Mean nearest-neighbour distance, surface energy and ionisation energy of films with (11-20) faces

The table lists the mean nearest-neighbour distance, surface energy and ionisation energy of 14 films with (11-20) faces. All values were calculated with PBE in Quantum ESPRESSO 7.5.

| crystal | crystal structure | film | mean nearest-neighbour distance (Å) | surface energy (J/m²) | ionisation energy (eV) |
|---|---|---|---|---|---|
| CuAuI2(11-20) | P3m1 | 8.9 Å | 2.551 | −0.103 | 5.2 |
| ZnCd2Hg2Te5(11-20) | R3m | 9.3 Å | 2.764 | 0.144 | 5.2 |
| Cd4Te3Se(11-20) | R3m | 11.5 Å | 2.762 | 0.196 | 5.4 |
| CdHgSeS(11-20) | R3m | 8.6 Å | 2.559 | 0.202 | 5.7 |
| KScTeS(11-20) | R3m | 4.1 Å | 2.731 | 0.216 | 5.0 |
| GaInBi2(11-20) | P3m1 | 7.0 Å | 2.823 | 0.221 | 4.4 |
| In2SbP(11-20) | P3m1 | 6.7 Å | 2.635 | 0.348 | 5.0 |
| GePb3C2(11-20) | P3m1 | 8.0 Å | 2.323 | 0.465 | 4.2 |
| Sr2N(11-20) | R-3m | 7.7 Å | 2.384 | 0.511 | 2.2 |
| AlInP2(11-20) | R3m | 8.1 Å | 2.404 | 0.667 | 5.5 |
| SrZn2N2(11-20) | P-3m1 | 3.6 Å | 2.056 | 0.902 | 3.2 |
| InN(11-20) | wurtzite | 3.6 Å | 2.068 | 1.041 | 5.4 |
| LiTaO3(11-20) | R3c | 10.4 Å | 1.906 | 1.131 | 6.6 |
| ScTiCN(11-20) | R3m | 6.2 Å | 2.007 | 2.515 | 3.5 |

In most cases, a larger mean nearest-neighbour distance goes with a lower surface energy. An exception is GaInBi2(11-20). Its mean nearest-neighbour distance of 2.823 Å is larger than the 2.551 Å of CuAuI2(11-20). Its surface energy of 0.221 J/m² is higher than the −0.103 J/m² of CuAuI2(11-20). The largest mean nearest-neighbour distance in the table belongs to GaInBi2(11-20) (2.823 Å). The smallest mean nearest-neighbour distance belongs to LiTaO3(11-20) (1.906 Å).